For 7 crystals of space group P-43m that contain nitrogen, the following table gives the density and lattice parameter a as calculated with rSCAN in VASP.

```
crystal  density (g/cm³)   a (Å)
ScIn3N4            6.044  4.9648
GaIn3N4            6.751  4.8722
AlIn3N4            6.295  4.8311
In3BN4             6.845  4.6382
InB3N4             5.255  4.0050
ScB3N4             3.557  3.9639
AlB3N4             3.452  3.8153
```

- On the whole, the lattice parameter a rises with the density, with some exceptions.
- The tendency does not hold for In3BN4 and ScIn3N4. With 6.845 g/cm³ against 6.044 g/cm³, In3BN4 has the higher density, yet its lattice parameter a is smaller: 4.6382 Å against 4.9648 Å.
- Splitting the table, we find a mean lattice parameter a of 4.1056 Å for the 4 crystals that contain boron and of 4.8894 Å for the rest.
- ScIn3N4 has the largest lattice parameter a in the table, 4.9648 Å, and AlB3N4 has the smallest, 3.8153 Å.